Calculated maximum atomic spin moments for crystals that contain sulfur

Calculated values of maximum atomic spin moments are given for 14 crystals that contain sulfur. The calculations used LDA (VWN) in FLEUR. Before the calculations, the structures were relaxed using PBEsol. Unlike the other columns, the mean atomic mass comes from the formula alone.

```
crystal    structure  max. spin moment of an atom (μB)  mean atomic mass (u)
LiVS2           C2/m                               0.7                 30.50
LiCrS2          C2/m                               2.5                 30.76
FeCo3S8          R-3                               0.5                 40.76
Mn2S3           R-3c                               1.9                 41.21
Cr2NiS4       spinel                               2.3                 41.56
FeS        rock salt                               2.3                 43.95
VSnS4           Cmmm                               0.9                 49.65
CrAgS2           R3m                               2.7                 56.00
HfVS4         P2_1/m                               0.9                 59.61
MnMoSeS         P3m1                               1.8                 65.48
Co3PtGeS2       R-3m                               0.5                 72.66
ErS2          P4/nmm                               2.6                 77.13
Co3PtSnS2       R-3m                               0.7                 79.24
MnBiSeS         P3m1                               2.6                 93.74
```

The mean atomic mass does not follow the maximum atomic spin moment in any clear way here. Splitting the table, the 3 crystals that contain cobalt give a mean maximum atomic spin moment of 0.6 μB, and the rest give 1.9 μB.